**Calculated band gaps for crystals of three elements**

Calculations with PBEsol+D3(BJ) in GPAW give the band gaps of the 11 crystals of three elements shown in the table. The geometries used here come from an earlier relaxation with PBEsol. Note on the columns: the mean atomic mass is obtained from the formula, not from the calculations.

```
crystal,structure,band gap (eV),mean atomic mass (u)
LiGaO2,P4_12_12,3.334,27.17
SiGeO4,P-42_1m,2.958,27.45
Cs3Sb2Cl9,P321,2.147,68.66
AlHSe2,Pnma,2.048,46.48
Mg4TeSe3,Cm,1.903,57.72
AlGaS3,R3c,1.590,38.58
Cd2SeS,P4/mmm,0.000,83.96
In4Sb3As,P-4m2,0.000,112.44
LiInTe2,P3m1,0.000,94.24
In4Sb3P,Cm,0.000,106.94
TlAgSe2,R3m,0.000,117.55
```

Split the table into the 3 crystals that contain indium and the rest. The mean band gap is 0.000 eV for the first group and 1.748 eV for the second. The mean atomic mass and the band gap tend to run in opposite directions: where the mean atomic mass is higher, the band gap is usually smaller. An exception: Cs3Sb2Cl9 has a higher mean atomic mass than AlGaS3 (68.66 u and 38.58 u), but the band gap of Cs3Sb2Cl9, 2.147 eV, is larger than that of AlGaS3, 1.590 eV.